Crystals that contain oxygen: calculated Young's modulus, transverse speed of sound and effective hole mass

For each of 10 crystals that contain oxygen, the workflow calculated the Young's modulus, transverse speed of sound and effective hole mass with r2SCAN, using the unnamed code. The results are collected in the following table.

```
crystal,Young's modulus (GPa),transverse speed of sound (km/s),hole mass (mₑ)
Cu4SO (P-43m),7.5,0.69,0.4
CuBiO2 (R-3m),57.8,1.67,1.3
LiRePb2O6 (Fm-3m),112.8,2.13,0.5
Zn3CdO4 (P-43m),87.8,2.28,0.4
Ga2CdO4 (I-4),74.6,2.29,0.8
MgZn2CdO4 (Amm2),79.3,2.36,0.7
ZnSnO3 (R32),164.5,3.00,1.7
Sr2HfPbO6 (Fm-3m),206.2,3.28,1.3
SrMnSeO6 (P312),152.1,3.55,2.6
ScInSi2O7 (C2),191.6,4.16,2.4
```

Comparing the columns shows that a larger effective hole mass mostly accompanies a higher transverse speed of sound, even if the pattern has exceptions. One exception is MgZn2CdO4 compared with CuBiO2. Although the transverse speed of sound of MgZn2CdO4 is higher, at 2.36 km/s against 1.67 km/s, its effective hole mass of 0.7 mₑ is smaller than the 1.3 mₑ of CuBiO2. The 3 crystals that contain cadmium have a mean effective hole mass of 0.6 mₑ, while the remaining crystals average 1.5 mₑ.